### Crystals of space group C2 that contain oxygen compared by density and bulk modulus

This table holds 8 crystals of space group C2 that contain oxygen. Each row gives the density and bulk modulus, calculated with PBEsol in the unnamed code.

| crystal | density (g/cm³) | bulk modulus (GPa) |
|---|---|---|
| Si3GeO8 | 2.682 | 15 |
| SiC3O8 | 3.079 | 89 |
| Zr2SnO6 | 3.095 | 4 |
| Si2SnO6 | 3.539 | 29 |
| Ga3As2PO12 | 3.964 | 35 |
| Sn3CO8 | 5.547 | 115 |
| Nb6SiC2O3 | 7.619 | 251 |
| LuYTa2O8 | 8.773 | 168 |

At the top of the bulk modulus scale stands Nb6SiC2O3, with 251 GPa. At the bottom stands Zr2SnO6, with 4 GPa. As a rule, a higher bulk modulus comes with a higher density. The rule is a tendency, not a law. Si2SnO6 has a bulk modulus of 29 GPa and a density of 3.539 g/cm³. SiC3O8 has a higher bulk modulus, 89 GPa. Its density, 3.079 g/cm³, is nonetheless lower. This pair goes against the trend. The mean bulk modulus is 152 GPa for the 3 crystals that contain carbon and 50 GPa for all others. Keep in mind that calculations of this kind cannot tell us whether every crystal here can be made. Some are only known on paper.